Crystals of space group Pm-3m that contain mercury: calculated volume per atom and density

Listed below are 10 crystals of space group Pm-3m that contain mercury with their volume per atom and density, all calculated with PBE using VASP.

```
crystal  volume per atom (Å³)  density (g/cm³)
Pr4Hg                   41.08              6.2
Na4Hg                   40.54              2.4
HgS6                    35.89              2.6
ZrHg3Sn                 30.69              8.8
Hg2Se3                  29.94              7.1
Hg2Ge3                  29.11              7.1
YZn3Hg                  23.73              6.8
HgPt3Ru                 22.30             13.2
Cd3HgO4                 14.04              8.9
Hg2H3                   13.20             10.2
```

Among these crystals, the volume per atom is largest for Pr4Hg (41.08 Å³) and smallest for Hg2H3 (13.20 Å³). The volume per atom tends to fall as the density rises across the table. Compared with YZn3Hg, ZrHg3Sn goes against the tendency. Its density is higher (8.8 g/cm³ against 6.8 g/cm³), but its volume per atom is larger (30.69 Å³ against 23.73 Å³). ZrHg3Sn and YZn3Hg differ in both volume per atom and mean atomic mass. ZrHg3Sn has the larger volume per atom. Its mean atomic mass, 162 u against 97 u, is also larger. The mass difference is the larger effect, so ZrHg3Sn is the denser crystal.